Computed Young's modulus and heat capacity at 300 K in a set of crystals of space group I4/mmm

The following values of Young's modulus and heat capacity at 300 K were obtained by calculation for 13 crystals of space group I4/mmm. All calculations used PET-OMAD-S as implemented in UPET.

\begin{tabular}{lrr}
\hline
crystal & Young's modulus (GPa) & isobaric heat capacity at 300 K (J/(K·mol of atoms)) \\
\hline
LuNi2B2C & 198.23 & 19.24 \\
VAl3 & 216.80 & 22.01 \\
SrCo2Si2 & 165.04 & 22.08 \\
HfNi2Si2 & 182.44 & 22.09 \\
Al3W2 & 111.02 & 22.61 \\
NbAl3 & 205.08 & 22.78 \\
TaAl3 & 202.63 & 22.86 \\
YPd2Si2 & 139.39 & 23.23 \\
K2HgO2 & 38.09 & 23.27 \\
TiGa3 & 167.66 & 24.06 \\
TlCu2S2 & 50.79 & 24.56 \\
CuAuSn & 81.86 & 25.44 \\
InAu2 & 28.51 & 26.18 \\
\hline
\end{tabular}

In general, the Young's modulus is lower where the heat capacity at 300 K is higher. Against the tendency, TaAl3 shows a higher heat capacity at 300 K than SrCo2Si2 (22.86 J/(K·mol of atoms) against 22.08 J/(K·mol of atoms)) together with a higher Young's modulus (202.63 GPa against 165.04 GPa). Among these crystals the heat capacity at 300 K is highest for InAu2 (26.18 J/(K·mol of atoms)) and lowest for LuNi2B2C (19.24 J/(K·mol of atoms)).